### Worked example: maximum atomic spin moment and formation energy of crystals of space group Cmcm

The table below lists the calculated maximum atomic spin moment and formation energy of 14 crystals of space group Cmcm, obtained with PBE in SIESTA. Unlike the other columns, the mean atomic mass comes from the chemical formula, not from the calculations.

```
crystal   mean atomic mass (u)  max. spin moment of an atom (μB)  formation energy (eV/atom)
CdIrO3                   70.53                             0.349                     -0.9329
Fe2CoRh                  68.38                             2.972                     -0.0597
SrIrO3                   65.57                             0.232                     -1.7161
MnNi2Ge2                 63.52                             3.494                     -0.1090
LaMnSi2                  62.50                             1.962                     -0.6032
CaIrO3                   56.06                             0.393                     -1.7535
KLaCrO4                  42.00                             1.826                     -2.4646
CaCoSO                   36.77                             2.247                     -1.4853
CaFeSO                   36.00                             3.439                     -1.5787
FeB                      33.33                             1.571                     -0.3798
CaNi2O4                  31.64                             0.758                     -1.4288
NaVNiO4                  28.09                             1.555                     -1.9404
NaCrF3                   26.40                             3.714                     -2.5284
VPO4                     24.32                             1.892                     -2.2405
```

Plotted against each other, maximum atomic spin moment and mean atomic mass would show no clear trend in this table. Similar maximum atomic spin moment does not guarantee similar mean atomic mass, as MnNi2Ge2 (3.494 μB, 63.52 u) and CaFeSO (3.439 μB, 36.00 u) show. The 3 crystals that contain iridium have a mean maximum atomic spin moment of 0.325 μB. The others average 2.312 μB. Of all entries, NaCrF3 shows the largest maximum atomic spin moment (3.714 μB), while SrIrO3 shows the smallest (0.232 μB).

Whether every one of these crystals can actually be made is not shown by such calculations. Some exist only on paper.